Here are 11 crystals of space group Pm-3m with their mean nearest-neighbour distance, elastic constant C11 and elastic constant C12. Every value was computed with PET-OMAD-S, and the runs were done in UPET.

| crystal | mean nearest-neighbour distance (Å) | C11 (GPa) | C12 (GPa) |
|---|---|---|---|
| Sn | 3.030 | 120 | 14 |
| Se | 2.785 | 107 | 61 |
| As | 2.694 | 177 | 35 |
| Y3AlC | 2.619 | 181 | 29 |
| ScIn3N4 | 2.306 | 300 | 125 |
| Ti3CdC | 2.267 | 302 | 70 |
| Hf4CN3 | 2.262 | 572 | 104 |
| Sc3InN4 | 2.259 | 366 | 114 |
| HfTa3C4 | 2.237 | 633 | 118 |
| ScTi3N4 | 2.129 | 549 | 92 |
| CdNi3C | 2.061 | 344 | 124 |

On the whole, the elastic constant C11 and the mean nearest-neighbour distance run against each other: where the elastic constant C11 is higher, the mean nearest-neighbour distance tends to be smaller. An exception to this trend shows up with Hf4CN3 and CdNi3C. Although Hf4CN3 has the higher elastic constant C11 of the two (572 GPa against 344 GPa), its mean nearest-neighbour distance is larger, at 2.262 Å against 2.061 Å. At the top of the range, the mean nearest-neighbour distance of Sn is largest, at 3.030 Å. At the bottom sits CdNi3C, with 2.061 Å.